## Table of minimum direct gaps for crystals of two elements

Calculations with HSE06 in PySCF 2.15.1 gave the minimum direct gaps listed here for 7 crystals of two elements. Structural relaxation had been done separately, with PBE. The mean atomic mass came from the formula, not from the calculations.

```
crystal              mean atomic mass (u)  minimum direct gap (eV)
AlN (NiAs type)                        20                      6.3
LiCl (CsCl type)                       21                      6.5
K2S (antifluorite)                     37                      3.5
Si7Sn (P-4m2)                          39                      1.0
SiGe (Pm)                              50                      1.0
K2Te (antifluorite)                    69                      2.6
SiSn (Imm2)                            73                      0.2
```

The smallest minimum direct gap in the table belonged to SiSn (0.2 eV), the largest to LiCl (6.5 eV). A higher mean atomic mass tended to go with a smaller minimum direct gap. A counterexample was K2Te compared with Si7Sn. Its mean atomic mass of 69 u exceeded the 39 u of Si7Sn, but its minimum direct gap of 2.6 eV was larger than the 1.0 eV of Si7Sn. Across the table, the 3 crystals that contain silicon had a mean minimum direct gap of 0.7 eV, and the others one of 4.7 eV.